Using GPAW and the PBEsol method, we computed the change in volume per atom, gap between filled and empty levels and distance to the site's neighbours for 10 carbon-doped crystals that contain germanium, and the table gathers them in one place.

| crystal | crystal structure | defect | change in volume (%) | gap between filled and empty levels (eV) | mean distance to neighbours (Å) |
|---|---|---|---|---|---|
| Si5Ge2 | Imm2 | C-doped, cell of 28 atoms | -4.967 | 0.00 | 1.9902 |
| Si3Ge4Sn | Cm | C-doped, cell of 32 atoms | -4.218 | 0.00 | 2.0136 |
| Si5Ge6Sn | P3m1 | C-doped, cell of 48 atoms | -2.584 | 0.00 | 2.0420 |
| SiGe7 | Amm2 | C-doped, cell of 32 atoms | -3.875 | 0.00 | 2.0796 |
| Si2GeN4 | R3m | C-doped, cell of 28 atoms | 1.034 | 0.00 | 1.9296 |
| GeSnTe2 | R3m | C-doped, cell of 32 atoms | -1.574 | 0.14 | 2.8655 |
| Ge6Te5S | P1 | C-doped, cell of 24 atoms | -2.721 | 0.14 | 2.8420 |
| Si4Ge5Sn | Cm | C-doped, cell of 30 atoms | -4.355 | 0.17 | 2.0553 |
| SiGe | zinc blende | C-doped, cell of 32 atoms | -3.301 | 0.23 | 2.0749 |
| Ge3N4 | P6_3/m | C-doped, cell of 28 atoms | 1.217 | 0.31 | 1.9080 |

There is no evident pattern connecting the change in volume per atom with the distance to the site's neighbours among these crystals.